The lattice parameter a and estimated Vickers hardness shown for these 8 crystals of space group Pmm2 that contain phosphorus are calculated values, obtained with SevenNet-l3i5 in SevenNet 0.13.0.

```json
[
  {"crystal": "In3SbAsP", "a (Å)": 4.41, "estimated Vickers hardness (GPa)": 3},
  {"crystal": "In4SbAsP2", "a (Å)": 4.36, "estimated Vickers hardness (GPa)": 4},
  {"crystal": "Al4As3P", "a (Å)": 4.01, "estimated Vickers hardness (GPa)": 5},
  {"crystal": "In6Sb3AsP2", "a (Å)": 4.46, "estimated Vickers hardness (GPa)": 3},
  {"crystal": "Ga4SbAsP2", "a (Å)": 4.05, "estimated Vickers hardness (GPa)": 5},
  {"crystal": "In6As4PN", "a (Å)": 4.22, "estimated Vickers hardness (GPa)": 4},
  {"crystal": "Al4SbAsP2", "a (Å)": 4.04, "estimated Vickers hardness (GPa)": 5},
  {"crystal": "Al2In2Sb3P", "a (Å)": 4.35, "estimated Vickers hardness (GPa)": 3}
]
```

- At the top stands In6Sb3AsP2, whose lattice parameter a of 4.46 Å is the largest in the table. At the other end lies Al4As3P, at 4.01 Å.
- Where the lattice parameter a is larger, the estimated Vickers hardness is usually lower.
- The rule does not hold for every pair. In4SbAsP2 has a larger lattice parameter a than Al2In2Sb3P (4.36 Å against 4.35 Å), yet a higher estimated Vickers hardness (4 GPa against 3 GPa).
- Down a group, the lattice parameter a grows at each step in this series: Al4SbAsP2 4.04 Å, Ga4SbAsP2 4.05 Å, In4SbAsP2 4.36 Å.